**Crystals of two elements, calculated shortest interatomic distance, volume per atom and c/a ratio**

This page collects calculated shortest interatomic distance, volume per atom and c/a ratio for 10 crystals of two elements. The calculations used r2SCAN in the unnamed code.

| crystal | structure | shortest distance (Å) | volume per atom (Å³) | c/a |
|---|---|---|---|---|
| SiO2 | P4_12_12 | 1.613 | 14.3 | 1.389 |
| RuO2 | rutile | 1.934 | 10.4 | 0.694 |
| V2O3 | corundum | 1.969 | 10.0 | 2.816 |
| ZrO2 | P4_2/nmc | 2.074 | 11.3 | 1.452 |
| Mo2N | I4_1/amd | 2.089 | 12.0 | 1.863 |
| NbP | I4_1md | 2.540 | 16.0 | 3.428 |
| TaSi2 | P6_222 | 2.550 | 14.4 | 1.374 |
| TaAs | I4_1md | 2.609 | 17.3 | 3.403 |
| SnSe2 | rutile | 2.661 | 27.8 | 0.613 |
| K3P | P6_3/mmc | 3.276 | 35.0 | 1.768 |

NbP has the largest c/a ratio here (3.428). SnSe2 has the smallest (0.613). We see no clear pattern between shortest interatomic distance and c/a ratio in this set. The shortest interatomic distance of RuO2 (1.934 Å) is close to that of V2O3 (1.969 Å). The c/a ratio, however, is 0.694 for RuO2 and 2.816 for V2O3.